The table lists the maximum shift of a host atom and defect formation energy of 17 point defects in crystals that contain germanium, calculated with MACE-MPA-0+D3(BJ) in MACE.

| crystal | crystal structure | defect | max. shift of a host atom (Å) | defect formation energy (eV) |
|---|---|---|---|---|
| Si3Ge3N8 | R3 | N vacancy (next to 3 Si), cell of 27 atoms | 0.16 | 4.6 |
| SiGe3O8 | C2 | Si-on-Ge antisite (site 1 of 2), cell of 24 atoms | 0.14 | -3.4 |
| CdAg2GeTe4 | I-4 | Cd-on-Ge antisite, cell of 32 atoms | 0.24 | 0.2 |
| SiGeO4 | Pc | O vacancy (site 1 of 4), cell of 23 atoms | 0.70 | 4.4 |
| Ge3N4 | I-43d | Ge interstitial, cell of 29 atoms | 1.19 | 7.4 |
| In2Ge2O7 | Fd-3m | O vacancy (4-fold site), cell of 43 atoms | 0.10 | 4.8 |
| Mg2SiGeN4 | Pc | N vacancy (site 3 of 4), cell of 31 atoms | 0.27 | 3.5 |
| Hg2GeO4 | Fddd | O interstitial, cell of 29 atoms | 0.61 | 1.4 |
| Si5GeN8 | Pm | N vacancy (site 2 of 8), cell of 27 atoms | 0.12 | 4.8 |
| SiGeSn2O8 | Cmmm | O vacancy (next to 1 Si and 2 Sn), cell of 23 atoms | 0.20 | 4.2 |
| Zn2GeSnO6 | R3 | Sn vacancy, cell of 39 atoms | 0.48 | 9.0 |
| Ba6SiGeO10 | I-42m | O vacancy (next to 1 Si), cell of 35 atoms | 0.13 | 6.1 |
| ZrGeO4 | I4_1/a | Zr vacancy, cell of 23 atoms | 0.49 | 16.4 |
| Sr4CdHgGe2 | R-3m | Sr vacancy (next to 1 Cd, 4 Ge and 3 Hg), cell of 31 atoms | 3.32 | 1.7 |
| HfGeO4 | I4_1/a | O interstitial, cell of 25 atoms | 0.84 | 2.5 |
| Si2GeO6 | C2 | O vacancy (site 2 of 3), cell of 35 atoms | 0.58 | 6.0 |
| Mg2Ge | antifluorite | Ge vacancy, cell of 23 atoms | 0.07 | 1.6 |

No clear relation between maximum shift of a host atom and defect formation energy is evident in this table.

Each defect is taken to be neutral, and the reference for exchanged atoms is the pure elements.